**Densities of states near the Fermi level: results for crystals of four elements**

This table holds densities of states near the Fermi level for 8 crystals of four elements. The calculations used LDA as implemented in Quantum ESPRESSO 7.5. The relaxed structures come from PBEsol. The mean atomic mass was not computed. It is taken from each formula.

| crystal | mean atomic mass (u) | DOS within 0.2 eV of the Fermi level (states/eV per atom) |
|---|---|---|
| HfTiW2Mo2 (Imm2) | 130.99 | 0.5 |
| LaTaCd2N4 (I-4m2) | 75.09 | 0.1 |
| TiNbSn2O6 (P4/mmm) | 47.42 | 0.3 |
| Ta2MoCN2 (Amm2) | 82.98 | 0.2 |
| Hf2NbCN2 (I4mm) | 81.65 | 0.3 |
| MnNi2Pt3Ru2 (Cmmm) | 119.96 | 1.5 |
| Zn2AuIrGe2 (R3m) | 110.87 | 0.4 |
| Sc2Hf3PC4 (R3m) | 70.44 | 0.3 |

- Where the mean atomic mass is higher, the density of states near the Fermi level is usually higher too.
- Not all crystals follow this. LaTaCd2N4 has a higher mean atomic mass than TiNbSn2O6, 75.09 u against 47.42 u. Its density of states near the Fermi level, 0.1 states/eV per atom, is still lower than the 0.3 states/eV per atom of TiNbSn2O6.
- A further case is Ta2MoCN2 against Sc2Hf3PC4. With 82.98 u, Ta2MoCN2's mean atomic mass is higher than the 70.44 u of Sc2Hf3PC4. Even so, Ta2MoCN2's density of states near the Fermi level of 0.2 states/eV per atom is lower than the 0.3 states/eV per atom of Sc2Hf3PC4.
- The density of states near the Fermi level is highest for MnNi2Pt3Ru2, with 1.5 states/eV per atom, and lowest for LaTaCd2N4, with 0.1 states/eV per atom.
- For the 3 crystals that contain nitrogen, the density of states near the Fermi level averages 0.2 states/eV per atom. The remaining crystals average 0.6 states/eV per atom.